**Films that contain zinc and their computed band gap, electron affinity and ionisation energy**

Below are band gap, electron affinity and ionisation energy of 12 films that contain zinc. They come from PBE0@PBE calculations run in GPAW 26.7.0. The crystal structures were relaxed beforehand with PBE.

| crystal | crystal structure | film | band gap (eV) | electron affinity (eV) | ionisation energy (eV) |
|---|---|---|---|---|---|
| Li2ZnCdP2(11-20) | R3m | 6.3 Å | 2.2 | 2.957 | 5.159 |
| Zn2CdO3(010) | Imm2 | 20.4 Å | 2.3 | 5.499 | 7.786 |
| LiZnP(110) | half-Heusler | 10.2 Å | 2.6 | 2.402 | 5.039 |
| ZnCdTe2(11-20) | R3m | 9.0 Å | 2.9 | 3.202 | 6.134 |
| ZnTe(10-10) | wurtzite | 11.3 Å | 3.1 | 3.026 | 6.118 |
| ZnSiN2(11-20) | R3m | 9.3 Å | 3.2 | 3.611 | 6.799 |
| ZnO(10-10) | wurtzite | 11.4 Å | 3.2 | 4.553 | 7.768 |
| ZnCdSe2(11-20) | P3m1 | 8.4 Å | 3.2 | 3.624 | 6.861 |
| Zn2TeSe(11-20) | R3m | 6.3 Å | 3.3 | 3.142 | 6.422 |
| ZnCd2SeS2(11-20) | P3m1 | 6.2 Å | 3.4 | 3.505 | 6.887 |
| Zn3SO2(110) | Cmc2_1 | 5.2 Å | 4.1 | 3.713 | 7.812 |
| MgZnF4(100) | Cmmm | 6.7 Å | 7.5 | 3.979 | 11.443 |

On the whole, the band gap follows the ionisation energy upward. The tendency does not hold for Zn2CdO3(010) and Zn2TeSe(11-20). Zn2CdO3(010) has a higher ionisation energy (7.786 eV vs. 6.422 eV). Its band gap is nonetheless smaller (2.3 eV vs. 3.3 eV). For the band gap, Li2ZnCdP2(11-20) marks the low end of the table and MgZnF4(100) the high end.